Using GPAW, the density and lattice parameter a were calculated at the PBEsol level for 6 crystals of space group R-3c that contain tungsten, and the values are summarised in the following table.

```
crystal,density (g/cm³),a (Å)
LaWAs3,8.18,7.23
LuWAs3,9.34,7.17
WSbAs3,8.51,7.11
InWAs3,8.19,6.93
WO3,7.02,5.37
Al5W,5.80,4.91
```

Of the crystals considered, LaWAs3 has the largest lattice parameter a, at 7.23 Å, whereas Al5W, at 4.91 Å, has the smallest. Crystals with a larger lattice parameter a generally have a higher density as well. The comparison of LaWAs3 with WSbAs3 runs counter to this trend. Although LaWAs3 has the larger lattice parameter a of the two (7.23 Å against 7.11 Å), its density is lower (8.18 g/cm³ against 8.51 g/cm³).